We calculate the Grüneisen parameter, linear thermal expansion coefficient at 300 K and longitudinal speed of sound of 10 crystals that contain silicon with PET-OMAD-S, running UPET, and collect the results in this table.

| crystal | structure | Grüneisen parameter at 300 K | linear thermal expansion at 300 K (×10⁻⁶/K) | longitudinal speed of sound (km/s) |
|---|---|---|---|---|
| Si5Sn3 | P-4m2 | 0.39 | 3.0 | 5.06 |
| Cu2SiO3 | Cmc2_1 | 0.44 | 8.2 | 4.26 |
| ScHfCo4Si4 | Cmmm | 1.59 | 8.1 | 6.52 |
| Ni2SiGe3 | Pn-3m | 1.90 | 13.9 | 4.91 |
| SiC | P6_3mc | 0.68 | 2.3 | 11.79 |
| SnSiO4 | I4_1/amd | 0.97 | 4.3 | 7.69 |
| SiGeO4 | I4_1md | 1.32 | 5.5 | 9.37 |
| Si7Ge | Amm2 | 0.34 | 2.3 | 7.40 |
| Si5Ge | I-4m2 | 0.37 | 2.5 | 7.18 |
| HfRuSi | Pnma | 1.86 | 8.1 | 5.26 |

The data show a tendency for the longitudinal speed of sound to fall as the linear thermal expansion coefficient at 300 K rises, so crystals with a larger linear thermal expansion coefficient at 300 K mostly show a lower longitudinal speed of sound. SiGeO4 breaks the pattern relative to Si5Ge. Its linear thermal expansion coefficient at 300 K is larger (5.5 ×10⁻⁶/K against 2.5 ×10⁻⁶/K), while its longitudinal speed of sound is higher (9.37 km/s against 7.18 km/s). A further exception involves ScHfCo4Si4 and Si5Sn3. ScHfCo4Si4 has the larger linear thermal expansion coefficient at 300 K (8.1 ×10⁻⁶/K against 3.0 ×10⁻⁶/K), but its longitudinal speed of sound is higher (6.52 km/s against 5.06 km/s). The table's highest longitudinal speed of sound belongs to SiC (11.79 km/s), its lowest to Cu2SiO3 (4.26 km/s).